Calculations with PBE in VASP 6.6.1 supplied the volume per atom and density of states near the Fermi level shown here for 11 crystals of space group P6_3/mmc that contain gold. Values of mean atomic mass follow from the formula alone.

```
crystal	volume per atom (Å³)	mean atomic mass (u)	DOS within 0.2 eV of the Fermi level (states/eV per atom)
Au2Sn	20.98	170.9	0.3
ScAu3	18.50	159.0	0.5
Au2Bi	22.46	201.0	0.4
Au	17.96	197.0	0.3
PrAuPb	26.75	181.7	2.4
YGaAu	21.11	118.5	0.5
LaAlAu	24.45	121.0	1.0
Ag3Au	17.88	130.1	0.3
InAu2	19.71	169.6	0.3
AgAu2	18.21	167.3	0.3
NaAuAs	23.64	98.3	0.6
```

At 26.75 Å³, the volume per atom of PrAuPb is the largest listed. Ag3Au sits at the other end with 17.88 Å³. As a rule, though not always, the entries with a larger volume per atom also show a higher density of states near the Fermi level. For Au2Sn (volume per atom 20.98 Å³, density of states near the Fermi level 0.3 states/eV per atom) and ScAu3 (volume per atom 18.50 Å³, density of states near the Fermi level 0.5 states/eV per atom), the tendency fails: the larger volume per atom belongs to Au2Sn, yet its density of states near the Fermi level is lower.